## Screening results: densities of states near the Fermi level for crystals that contain carbon

This table brings together the densities of states near the Fermi level of 15 crystals that contain carbon. The numbers come from calculations with HSE06 in the unnamed plane-wave code. We took structures that had already been relaxed with r2SCAN. The mean atomic mass in the table is not a calculated result but follows directly from each formula.

```
crystal    structure  DOS within 0.2 eV of the Fermi level (states/eV per atom)  mean atomic mass (u)
NbWSi2C4        P3m1                                                      0.249                  47.6
V3Al2WC2        P3m1                                                      0.413                  51.8
WMoSiC          Pmm2                                                      0.353                  80.0
Zr2TaSiC4       P3m1                                                      0.365                  54.9
TaSiC2        P6_3mc                                                      0.289                  58.3
ZrTaAlC        P-6m2                                                      0.297                  77.8
Si7C             R3m                                                      0.017                  26.1
Hf2CN           Pmmn                                                      0.148                  95.7
TaNbCN         P-6m2                                                      0.399                  75.0
TaWCN           Pmm2                                                      0.048                  97.7
TaNb2WC2        P3m1                                                      0.273                  95.8
HfV2C3         P-3m1                                                      0.260                  52.7
V3Ga2WC2        P3m1                                                      0.397                  62.5
Ti3CN2          Immm                                                      0.285                  30.6
V3CN2           Amm2                                                      0.176                  32.1
```

At the top of the range, the density of states near the Fermi level of V3Al2WC2 is highest, at 0.413 states/eV per atom. At the bottom sits Si7C, with 0.017 states/eV per atom. In this table, the mean atomic mass and the density of states near the Fermi level show no clear relation to each other. Close in mean atomic mass (97.7 u and 95.8 u), TaWCN and TaNb2WC2 still end up well apart in density of states near the Fermi level (0.048 states/eV per atom and 0.273 states/eV per atom).